# The ionisation energy, band gap and electron affinity of films with (110) faces from calculation

Here we turn to 11 films with (110) faces. Their ionisation energy, band gap and electron affinity, as listed in the table, come from calculations with PW91 performed in VASP. Relaxation of the crystal structures had been carried out with PBEsol before the present calculations.

```
crystal        crystal structure                     film  ionisation energy (eV)  band gap (eV)  electron affinity (eV)
SrTe(110)              rock salt                    7.0 Å                   3.800            1.0                    2.78
CuBr(110)            zinc blende                   15.8 Å                   5.146            0.9                    4.20
SiGe(110)            zinc blende          5.9 Å, H-capped                   4.775            1.5                    3.23
ZnCdTe2(110)               I-42d                    8.9 Å                   5.272            1.6                    3.62
ZnTe(110)            zinc blende                   15.0 Å                   5.152            1.7                    3.49
AlN(110)                       –  11 Å, Al at the surface                   5.629            2.6                    3.03
Ba2AgSb(110)             Heusler                   11.6 Å                   2.825            0.1                    2.68
Sc2Al5N7(110)                  –  11 Å, Sc at the surface                   3.459            1.6                    1.90
HfSiO4(110)             I4_1/amd                   11.6 Å                   7.971            4.6                    3.35
MgS(110)               rock salt                    7.3 Å                   5.251            1.8                    3.41
Al5Ga2N7(110)                  –  11 Å, Ga at the surface                   6.018            2.4                    3.57
```

The band gap ranges from 0.1 eV for Ba2AgSb(110) to 4.6 eV for HfSiO4(110). The table shows a general tendency for the band gap to rise with the ionisation energy, even if individual crystals depart from it. The tendency is not without exceptions. Thus CuBr(110) has a higher ionisation energy than Sc2Al5N7(110) (5.146 eV against 3.459 eV), yet its band gap is smaller: 0.9 eV compared with 1.6 eV.